Table of formation energy and band gap for crystals of space group C2/m that contain aluminium

The table below gives the formation energy and band gap of 6 crystals of space group C2/m that contain aluminium, calculated with PBE in GPAW. Unlike the other values, the mean atomic mass is fixed by the formula and was not calculated.

| crystal | formation energy (eV/atom) | band gap (eV) | mean atomic mass (u) |
|---|---|---|---|
| LuAlSe3 | -1.2295 | 1.250 | 87.77 |
| AlIn2Sb2N | 0.1715 | 0.000 | 85.69 |
| LuAlS3 | -1.4689 | 1.831 | 59.63 |
| LuAlO3 | -3.0739 | 4.183 | 49.99 |
| Al6Co | -0.1194 | 0.000 | 31.55 |
| Mg5Al2 | 0.0100 | 0.000 | 25.07 |

There is a general tendency for a higher formation energy to be accompanied by a smaller band gap.